### Crystals of space group R32: degree of spin polarisation near the Fermi level and mean nearest-neighbour distance

For a first look at crystals of space group R32, the table shows the degree of spin polarisation near the Fermi level and mean nearest-neighbour distance of 8 of them, as calculated with PBEsol in the unnamed plane-wave code.

```
crystal,degree of spin polarisation (%),mean nearest-neighbour distance (Å)
AlFeO3,5.9,1.905
SrHfTi2O6,29.2,2.012
BaLaFe2O6,46.5,2.072
SrLaFe2O6,51.4,2.036
LaFe2PbO6,51.6,2.043
LaFe2BiO6,61.8,2.027
LaLuFe2O6,67.7,1.999
SrHfFe2O6,77.2,1.982
```

The largest mean nearest-neighbour distance belongs to BaLaFe2O6 (2.072 Å), and the smallest to AlFeO3 (1.905 Å). If you compare the mean nearest-neighbour distance with the degree of spin polarisation near the Fermi level, no clear pattern shows up in this table.